**Table of formation energy and lattice parameter a for crystals with the Heusler structure that contain tin**

Below are 9 crystals with the Heusler structure that contain tin. For each one, UPET 0.3.1 calculations at the PET-OMat-S level give the formation energy and lattice parameter a shown.

```
crystal  formation energy (eV/atom)   a (Å)
ZrRh2Sn                     -0.7341  6.5247
ZrRu2Sn                     -0.5731  6.4698
ZrNi2Sn                     -0.5179  6.3002
MnPd2Sn                     -0.4265  6.4222
MnPt2Sn                     -0.3578  6.4475
ZrFe2Sn                     -0.2243  6.2395
MnNi2Sn                     -0.1953  6.0429
NiCu2Sn                      0.0280  6.0589
Mn2CrSn                      0.1856  6.0660
```

In general, a larger lattice parameter a goes with a lower formation energy in this table. Compare MnPt2Sn and ZrNi2Sn: the lattice parameter a is 6.4475 Å for MnPt2Sn and 6.3002 Å for ZrNi2Sn, while the formation energy is -0.3578 eV/atom and -0.5179 eV/atom. So MnPt2Sn has the larger lattice parameter a but a higher formation energy.